For 7 crystals of space group Fddd, the mean nearest-neighbour distance, lattice parameter b and band gap were calculated with PBEsol using CP2K 2026.2, and the results are collected in the table.

\begin{tabular}{lrrr}
\hline
crystal & mean nearest-neighbour distance (Å) & b (Å) & band gap (eV) \\
\hline
GeO2 & 1.749 & 10.294 & 2.98 \\
TiSi2 & 2.529 & 8.193 & 0.00 \\
SiO2 & 1.621 & 9.515 & 6.12 \\
TiGe2 & 2.626 & 8.623 & 0.00 \\
TaSi2 & 2.549 & 8.372 & 0.00 \\
VSn2 & 2.799 & 9.502 & 0.00 \\
SnO2 & 1.950 & 11.521 & 1.74 \\
\hline
\end{tabular}

Across the table, the mean nearest-neighbour distance was generally smaller for crystals whose band gap was larger. Along the series SiO2 1.621 Å, GeO2 1.749 Å, SnO2 1.950 Å, in which one element moved down its group while the rest stayed the same, every step raised the mean nearest-neighbour distance. Band gaps calculated with PBEsol are usually smaller than measured ones.